Films with (110) faces: computed mean nearest-neighbour distance, surface energy, work function and density of states near the Fermi level

Collected here are the mean nearest-neighbour distance, surface energy, work function and density of states near the Fermi level of 8 films with (110) faces, as obtained from r2SCAN calculations in the unnamed plane-wave code.

```
crystal        crystal structure    film  mean nearest-neighbour distance (Å)  surface energy (J/m²)  work function (eV)  DOS within 0.2 eV of the Fermi level (states/eV per atom)
TiN(110)               rock salt   4.5 Å                                2.049                  3.135                 3.1                                                      0.488
Ru2Mo(110)                  C2/m  10.5 Å                                2.540                  3.123                 4.1                                                      0.938
Al5CoRu4(110)             P4/mmm   8.3 Å                                2.528                  2.439                 4.8                                                      0.878
TaAl5Rh4(110)             P4/mmm   8.3 Å                                2.537                  2.078                 4.7                                                      0.458
Mo(110)                      bcc   4.5 Å                                2.546                  2.931                 4.4                                                      0.964
TiNb2Mo3(110)             P4/mmm   9.0 Å                                2.681                  2.507                 4.5                                                      0.991
Ta8Co(110)                I4/mmm   6.8 Å                                2.723                  2.763                 4.9                                                      1.117
IrO2(110)               I4_1/amd   8.2 Å                                1.923                  1.818                 6.3                                                      0.582
```

At one end of the range lies Ta8Co(110), with a mean nearest-neighbour distance of 2.723 Å. At the other lies IrO2(110), with 1.923 Å. On the whole, a larger mean nearest-neighbour distance goes with a higher density of states near the Fermi level in this table. Compared with IrO2(110), TaAl5Rh4(110) has the larger mean nearest-neighbour distance (2.537 Å against 1.923 Å). Even so, its density of states near the Fermi level is lower: 0.458 states/eV per atom against 0.582 states/eV per atom.